The following table gives the density of states near the Fermi level and work function for 7 films with (100) faces that contain germanium. These values come from PBEsol calculations carried out in GPAW.

| crystal | crystal structure | film | DOS within 0.2 eV of the Fermi level (states/eV per atom) | work function (eV) |
|---|---|---|---|---|
| SiGe2C(100) | Pmn2_1 | 4.6 Å | 0.436 | 4.857 |
| W3Si4Ge2(100) | C2/m | 17.9 Å | 0.275 | 4.745 |
| NiPd2RuGe2(100) | P4/nmm | 5.5 Å | 0.601 | 4.652 |
| Pt6Si3GeSn2(100) | – | 7 Å, Sn at the surface | 0.339 | 4.409 |
| CoGe(100) | – | 11 Å, Co at the surface | 0.700 | 4.281 |
| YCu2Ge2(100) | I4/mmm | 8.0 Å | 0.496 | 4.249 |
| BaCo2Ge2(100) | I4/mmm | 7.9 Å | 0.839 | 3.142 |

A higher density of states near the Fermi level is, in most cases, accompanied by a smaller work function. Compared with W3Si4Ge2(100), SiGe2C(100) has a higher density of states near the Fermi level (0.436 states/eV per atom against 0.275 states/eV per atom) but a larger work function (4.857 eV against 4.745 eV), contrary to the trend. The 3 crystals that contain silicon have a mean density of states near the Fermi level of 0.350 states/eV per atom, compared with 0.659 states/eV per atom for the others. BaCo2Ge2(100) has the highest density of states near the Fermi level in the table, and W3Si4Ge2(100) has the lowest density of states near the Fermi level.